**Comparing formation energy, band gap and volume per atom across crystals that contain potassium**

We calculated the formation energy, band gap and volume per atom of 6 crystals that contain potassium with BLYP. The calculations were run in SIESTA. The results are in the table.

```
crystal	formation energy (eV/atom)	band gap (eV)	volume per atom (Å³)
K2VCS (P-6m2)	-0.0919	0.000	24.3
KNaTe (Pnma)	-1.1899	1.929	36.5
KNaTaNbO6 (R3)	-2.8017	2.157	13.3
K2TaNbO6 (R3m)	-2.8200	2.214	13.6
KLiNb2O6 (R3)	-2.7929	2.546	13.4
KTaO3 (R-3)	-2.8667	4.400	16.2
```

There is a trend in the table. Crystals with a larger band gap tend to have a lower formation energy. The trend does not hold for KLiNb2O6 and KNaTaNbO6. KLiNb2O6 has a band gap of 2.546 eV and KNaTaNbO6 one of 2.157 eV. Still, the formation energy of KLiNb2O6 is higher: −2.7929 eV/atom against −2.8017 eV/atom. Of all the crystals, KTaO3 has the largest band gap (4.400 eV). K2VCS has the smallest band gap (0.000 eV).

Calculated band gaps with BLYP usually come out smaller than measured ones.